The table lists 10 crystals of space group R-3 with their lattice parameter a and minimum direct gap, calculated with PBE+D3(BJ) in the unnamed plane-wave code. Mean atomic masses are taken from the formulas, not from the calculations.

```
crystal    a (Å)  mean atomic mass (u)  minimum direct gap (eV)
SbI3       7.393                125.62                    2.020
CaAsTe3    7.299                 99.56                    0.862
CaPTe3     7.248                 90.77                    1.417
MgSbSe3    6.646                 76.60                    1.086
AgBiP2Se6  6.638                 85.26                    1.263
ZrHf2Se6   6.449                102.45                    1.010
ScCl3      6.351                 37.83                    3.825
TiBiO3     5.401                 60.97                    0.835
AlBiO3     5.035                 56.79                    3.257
Al2O3      4.822                 20.39                    5.899
```

A higher mean atomic mass tends to go with a larger lattice parameter a, though not in every case. Against the tendency, the lattice parameter a of ZrHf2Se6 is smaller than that of CaPTe3 (6.449 Å against 7.248 Å), although ZrHf2Se6 has the higher mean atomic mass (102.45 u against 90.77 u). The largest lattice parameter a in the table is found for SbI3 (7.393 Å), the smallest for Al2O3 (4.822 Å).